## Volume per atom, Fermi velocity, density and density of states near the Fermi level for a set of crystals that contain gold

Shown below are 9 crystals that contain gold with their volume per atom, Fermi velocity, density and density of states near the Fermi level. All values were calculated with PBE+D3(BJ) using VASP 6.6.1.

| crystal | volume per atom (Å³) | mean Fermi velocity (×10⁵ m/s) | density (g/cm³) | DOS within 0.2 eV of the Fermi level (states/eV per atom) |
|---|---|---|---|---|
| Li2AuSn (F-43m) | 16.470 | 10.75 | 8.31 | 0.2 |
| AgAu3 (P-3m1) | 17.134 | 12.70 | 16.93 | 0.3 |
| AuBiNF (P3m1) | 18.700 | 5.79 | 9.74 | 0.4 |
| GaAuSeS (Pmm2) | 20.475 | 3.26 | 7.66 | 0.2 |
| AuSe (NiAs type) | 20.701 | 5.35 | 11.07 | 0.6 |
| GaAuSe2 (P3m1) | 23.198 | 2.63 | 7.60 | 0.4 |
| AuSe (wurtzite) | 24.835 | 4.92 | 9.23 | 0.7 |
| TlAuS2 (P3m1) | 25.289 | 3.03 | 7.64 | 0.4 |
| AuBiSe2 (P3m1) | 28.764 | 4.12 | 8.14 | 0.3 |

There is a tendency for the volume per atom to be smaller where the Fermi velocity is higher. AuBiSe2 and GaAuSe2 go against this tendency. The Fermi velocity of AuBiSe2 is higher (4.12 ×10⁵ m/s against 2.63 ×10⁵ m/s), while its volume per atom is larger: 28.764 Å³ against 23.198 Å³.

AuSe (wurtzite) and GaAuSeS also go against the trend. AuSe (wurtzite) has the higher Fermi velocity of the two, 4.92 ×10⁵ m/s against 3.26 ×10⁵ m/s, and still its volume per atom is larger, with 24.835 Å³ for AuSe (wurtzite) and 20.475 Å³ for GaAuSeS. Of the crystals in the table, AuBiSe2 has the largest volume per atom at 28.764 Å³, and Li2AuSn has the smallest, at 16.470 Å³.